**Calculation of change in volume per atom and distance to the site's neighbours for point defects in crystals that contain arsenic**

Calculations were carried out with UPET at the PET-OMat-S level for 15 point defects in crystals that contain arsenic. The change in volume per atom and distance to the site's neighbours obtained are listed below.

```
crystal	crystal structure	defect	change in volume (%)	mean distance to neighbours (Å)
LaPd2As2	I4/mmm	Ni-doped, cell of 25 atoms	-1.255	2.41
Al4AsP3	Pm	12.5% Zn	0.000	2.41
Ga3AlAs4	Cm	12.5% Se	2.100	2.61
GaAlAs2	Cm	16.7% Si	-0.704	2.46
Al5GaAs6	Pmm2	20% Mg	2.725	2.65
FeMoAs2	Pmn2_1	12.5% W	0.075	2.57
SrCaAsI	Pmm2	25% Ag, +1% biaxial strain in the (001) plane	-0.200	2.49
Ta2AsP	Imm2	25% Hf	3.047	2.63
AlGa2As3	Cm	25% Zn, −1.6% biaxial strain in the (10-10) plane	-0.318	2.47
Ga2In3AsP4	R3m	8.33% Si	0.470	2.50
Ca2AsCl	P3m1	Sc-doped, +1.5% biaxial strain in the (0001) plane, cell of 36 atoms	-0.557	2.84
BaPd2As2	I4/mmm	Cs-doped, cell of 25 atoms	8.004	3.75
AlAs	wurtzite	Si-doped, cell of 48 atoms	-0.229	2.42
Na4ZnFe3As4	Pmm2	25% Pb	6.538	2.76
Al5Ga3Sb4As4	P3m1	20% Be	-2.960	2.43
```

A larger change in volume per atom is, in most cases, accompanied by a larger distance to the site's neighbours. Ga2In3AsP4 with 8.33% Si goes against this: its change in volume per atom is larger than that of Sc-doped Ca2AsCl (0.470 % against −0.557 %), yet its distance to the site's neighbours is smaller (2.50 Å against 2.84 Å). An exception is likewise recorded for Al4AsP3 with 12.5% Zn relative to GaAlAs2 with 16.7% Si. The larger change in volume per atom belongs to Al4AsP3 with 12.5% Zn, at 0.000 % against −0.704 %, yet a distance to the site's neighbours of 2.41 Å is obtained for Al4AsP3 with 12.5% Zn, which is smaller than the 2.46 Å of GaAlAs2 with 16.7% Si.